Using LDA as implemented in GPAW, the elastic constant C12, formation energy, Young's modulus and elastic constant C13 of 8 crystals that contain selenium were calculated. The results are shown below.

```
crystal   structure  C12 (GPa)  formation energy (eV/atom)  Young's modulus (GPa)  C13 (GPa)
Ga2TeSe        P3m1         25                       -0.40                  48.04       13.6
LiAlSe2        R-3m         35                       -1.06                 101.51       22.4
InTlSe2      I4/mcm         22                       -0.47                  44.61       22.9
NaLiSe       P4/nmm          9                       -1.20                  55.45       23.0
HgAl2Se4        I-4         27                       -0.69                  55.34       34.6
NaNbSeS       P-6m2         49                       -1.26                 128.02       42.4
ZnHgSe2        P3m1         49                       -0.41                  54.29       44.3
CdPb2Se3      P-3m1         48                       -0.49                  68.27       52.2
```

Taken as a whole, the table shows a tendency for the Young's modulus to be lower in crystals whose formation energy is higher. For Ga2TeSe (formation energy -0.40 eV/atom, Young's modulus 48.04 GPa) and InTlSe2 (formation energy -0.47 eV/atom, Young's modulus 44.61 GPa), the tendency fails: the higher formation energy belongs to Ga2TeSe, yet its Young's modulus is higher. Ga2TeSe shows the highest formation energy in the table (-0.40 eV/atom), while the lowest belongs to NaNbSeS (-1.26 eV/atom).